On the electron affinity and minimum direct gap of films with (11-20) faces

MS2 calculations in GPAW give the electron affinity and minimum direct gap shown below for 7 films with (11-20) faces. Structures were relaxed beforehand with PBE.

```
crystal           crystal structure   film  electron affinity (eV)  minimum direct gap (eV)
Al2GaP3(11-20)                 P3m1  5.8 Å                    5.08                      0.8
GaAlAs2(11-20)                  R3m  6.1 Å                    4.90                      0.7
GaP(11-20)                 wurtzite  5.8 Å                    4.53                      1.7
Cd2HgSeS2(11-20)               P3m1  8.6 Å                    4.51                      1.4
LiGaSe2(11-20)                  R3m  6.1 Å                    4.25                      1.8
AlAs(11-20)                wurtzite  8.1 Å                    3.78                      2.0
Li4IN(11-20)                   R-3m  3.9 Å                    1.96                      1.6
```

A larger minimum direct gap mostly goes with a smaller electron affinity. Compared with Li4IN(11-20), LiGaSe2(11-20) has a larger minimum direct gap (1.8 eV, 1.6 eV) and still a larger electron affinity (4.25 eV, 1.96 eV). Of all entries, AlAs(11-20) has the largest minimum direct gap, at 2.0 eV, and GaAlAs2(11-20) the smallest, at 0.7 eV.